## Calculated Poisson's ratio, entropy at 298 K, lattice parameter a and linear thermal expansion coefficient at 300 K for crystals of the Cu3Au type that contain copper

For 7 crystals of the Cu3Au type that contain copper, Poisson's ratio, entropy at 298 K, lattice parameter a and linear thermal expansion coefficient at 300 K were calculated with PBEsol using Quantum ESPRESSO. The results are tabulated below.

```
crystal  Poisson's ratio  entropy at 298 K (J/(K·mol of atoms))  a (Å)  linear thermal expansion at 300 K (×10⁻⁶/K)
CuAu3             0.4025                                  44.34   3.97                                        14.46
Cu3Au             0.3527                                  35.48   3.71                                        13.53
Cu3Pt             0.3540                                  33.51   3.66                                        11.39
Cu3Pd             0.3516                                  32.27   3.65                                        12.54
Al3Cu             0.3283                                  31.04   3.89                                        20.64
AlCu3             0.3424                                  30.18   3.63                                        14.50
NiCu3             0.3521                                  29.52   3.53                                        12.51
```

The largest lattice parameter a is found for CuAu3 and the smallest lattice parameter a for NiCu3, at 3.97 Å and 3.53 Å. The entropy at 298 K and the lattice parameter a largely follow each other: a higher entropy at 298 K usually comes with a larger lattice parameter a. The trend does not hold for Cu3Pt and Al3Cu. With 33.51 J/(K·mol of atoms) against 31.04 J/(K·mol of atoms), the entropy at 298 K of Cu3Pt is higher, while its lattice parameter a, 3.66 Å against 3.89 Å, is smaller.